Table of change in volume per atom and distance to the site's neighbours, point defects in crystals that contain aluminium

This memo covers 13 point defects in crystals that contain aluminium. For each, change in volume per atom and distance to the site's neighbours were calculated with PET-OMat-S, using UPET 0.3.1.

| crystal | crystal structure | defect | change in volume (%) | mean distance to neighbours (Å) |
|---|---|---|---|---|
| SrAl4 | I4/mmm | Ba-doped, cell of 25 atoms | 1.292 | 3.5284 |
| LaAl2Ge2 | P-3m1 | Lu-doped, cell of 30 atoms | -1.596 | 3.0225 |
| AlInSbAs | Pm | Pb-doped, cell of 32 atoms | 2.543 | 2.9044 |
| AlAg | Pm | 12.5% Zn, +1.5% biaxial strain in the (001) plane | -0.189 | 2.8772 |
| Ti4Nb3Al9 | P4/mmm | V-doped, cell of 32 atoms | -0.641 | 2.8126 |
| MnAl12 | Im-3 | Ge-doped, cell of 26 atoms | -0.028 | 2.8076 |
| AlGa4As5 | R3m | Sn-doped, cell of 30 atoms | 1.989 | 2.6508 |
| Al2PtRu | Heusler | 25% Ga | 0.917 | 2.6345 |
| Al2GaAsP2 | Imm2 | Sn-doped, cell of 30 atoms | 1.544 | 2.5849 |
| Al2PN | R3m | 14.3% Ge | 0.143 | 2.3984 |
| Al2GaP3 | P3m1 | 25% Ge | -0.150 | 2.3880 |
| AlGaB2N4 | Cm | Mg-doped, cell of 32 atoms | 0.776 | 1.9474 |
| Sc2AlInO6 | R3 | Si-doped, cell of 40 atoms | -0.823 | 1.8539 |

The distance to the site's neighbours does not follow the change in volume per atom in any clear way in this set. Grouped by whether they contain arsenic: mean change in volume per atom is 2.025 % for the 3 that do and -0.030 % for those that do not.